## Crystals that contain nitrogen: band gaps

Calculations with PBE in GPAW 26.7.0 supplied the band gaps for the 7 crystals that contain nitrogen listed here. The geometries were not optimised in these calculations but taken from an earlier relaxation with PBEsol. Mean atomic masses follow from the chemical formulas and are therefore not computed quantities.

| crystal | structure | mean atomic mass (u) | band gap (eV) |
|---|---|---|---|
| TaMoN2 | P3m1 | 76.23 | 0.000 |
| ZrHf2N4 | spinel | 72.03 | 0.757 |
| TaCrN2 | P-6m2 | 65.24 | 0.000 |
| GaInSb2N4 | P3m1 | 60.51 | 0.000 |
| GaInN2 | Pmmn | 53.14 | 0.459 |
| Na2TaNO6 | R32 | 33.69 | 1.351 |
| Ge2SiN4 | Imma | 32.77 | 2.421 |

Where the mean atomic mass is higher, the band gap is generally smaller. The trend fails for ZrHf2N4 against GaInSb2N4: ZrHf2N4 leads in mean atomic mass (72.03 u against 60.51 u), but its band gap is larger (0.757 eV against 0.000 eV).